Debye temperature and lattice parameter a in a set of crystals with the half-Heusler structure

Here we look at 12 crystals with the half-Heusler structure. Their Debye temperature and lattice parameter a were calculated with PET-OMat-S, using UPET, and are given in the table.

| crystal | elastic Debye temperature (K) | a (Å) |
|---|---|---|
| CoPdSi | 378 | 5.5048 |
| VIrSi | 368 | 5.7503 |
| TmNiP | 339 | 5.8917 |
| TmNiAs | 331 | 6.0337 |
| IrMoSi | 326 | 5.8549 |
| PtIrSi | 319 | 5.6810 |
| TbNiSb | 312 | 6.3676 |
| TiGaAu | 292 | 6.0918 |
| PdPtSi | 235 | 5.7307 |
| CaCuBi | 225 | 6.7035 |
| BaSrGe | 152 | 7.8924 |
| InAgAu | 29 | 6.5202 |

Most of the time, the crystals whose Debye temperature is higher are the ones whose lattice parameter a is smaller. One case that goes against this is TmNiAs compared with PdPtSi. With a Debye temperature of 331 K against 235 K, TmNiAs has the higher Debye temperature, but its lattice parameter a of 6.0337 Å is larger than the 5.7307 Å of PdPtSi. The same thing happens with TmNiP and PtIrSi. Even though TmNiP has the higher Debye temperature, at 339 K versus 319 K, its lattice parameter a is larger: 5.8917 Å for TmNiP and 5.6810 Å for PtIrSi. Looking at the Debye temperature, the two ends are CoPdSi (378 K) and InAgAu (29 K).